## Calculated elastic constant C44 and elastic constant C12 of crystals that contain germanium

For 17 crystals that contain germanium, the table gives the elastic constant C44 and elastic constant C12. These are calculated values, obtained with PET-OMAD-S in UPET.

```
crystal      structure  C44 (GPa)  C12 (GPa)
Ge6SnPb5         P-4m2         20      26.63
SiGe3            P-4m2         53      26.77
Ge11Pb3            R3m         19      33.08
Li2CdGe2Sn         R3m         20      33.76
Ge4TeS3           R-3m         58      34.06
NaGe3       Cu3Au type         21      40.64
MgGeS3             R-3         29      61.20
Ge3As4           Fd-3m         23      62.23
TaNbGe            P3m1         60     122.45
Hf3Ge3N8          R-3m        101     125.73
Ta4V6SiGe        P-3m1         82     135.13
CdGeO3             R-3         33     143.32
Zn4Si3GeN8         P-4        153     144.71
Pt3Ge       Cu3Au type         71     202.08
W2Ge            I4/mmm         85     227.84
Pt6Si2Ge           P-6         76     228.01
Ir6Si2Ge           P-6         94     290.08
```

- The elastic constant C12 is highest for Ir6Si2Ge, with 290.08 GPa, and lowest for Ge6SnPb5, with 26.63 GPa.
- Crystals with a higher elastic constant C12 mostly have a higher elastic constant C44 as well, though the trend is not strict.
- Compare NaGe3 and SiGe3. The elastic constant C12 is higher for NaGe3 (40.64 GPa against 26.77 GPa), but the elastic constant C44 of NaGe3 is lower (21 GPa against 53 GPa), contrary to the trend.